For 10 crystals of space group P-4m2, the following table gives the density of states near the Fermi level and Fermi velocity as calculated with LDA in GPAW. The crystal structures come from an earlier relaxation with PBEsol.

\begin{tabular}{lrr}
\hline
crystal & DOS within 0.2 eV of the Fermi level (states/eV per atom) & mean Fermi velocity (×10⁵ m/s) \\
\hline
CuAsS2 & 0.269 & 5.955 \\
Sn2NCl & 0.305 & 4.147 \\
CuAsTe2 & 0.259 & 4.068 \\
CuAsSe2 & 0.360 & 3.900 \\
CrCuTe2 & 0.497 & 3.824 \\
BeSnS2 & 0.246 & 3.696 \\
NbGe2Sn & 0.763 & 3.518 \\
Pb2NCl & 0.480 & 3.457 \\
BeCuS2 & 0.545 & 3.104 \\
Ni2NCl & 0.538 & 1.462 \\
\hline
\end{tabular}

The density of states near the Fermi level ranges from 0.246 states/eV per atom for BeSnS2 to 0.763 states/eV per atom for NbGe2Sn. The density of states near the Fermi level and the Fermi velocity largely run against each other: a higher density of states near the Fermi level usually comes with a lower Fermi velocity.

An exception is Sn2NCl: its density of states near the Fermi level of 0.305 states/eV per atom is higher than that of BeSnS2 (0.246 states/eV per atom), while its Fermi velocity of 4.147 ×10⁵ m/s is higher than that of BeSnS2 (3.696 ×10⁵ m/s). NbGe2Sn and Ni2NCl form a further exception: NbGe2Sn has the higher density of states near the Fermi level (0.763 states/eV per atom against 0.538 states/eV per atom), yet its Fermi velocity of 3.518 ×10⁵ m/s is higher than the 1.462 ×10⁵ m/s of Ni2NCl.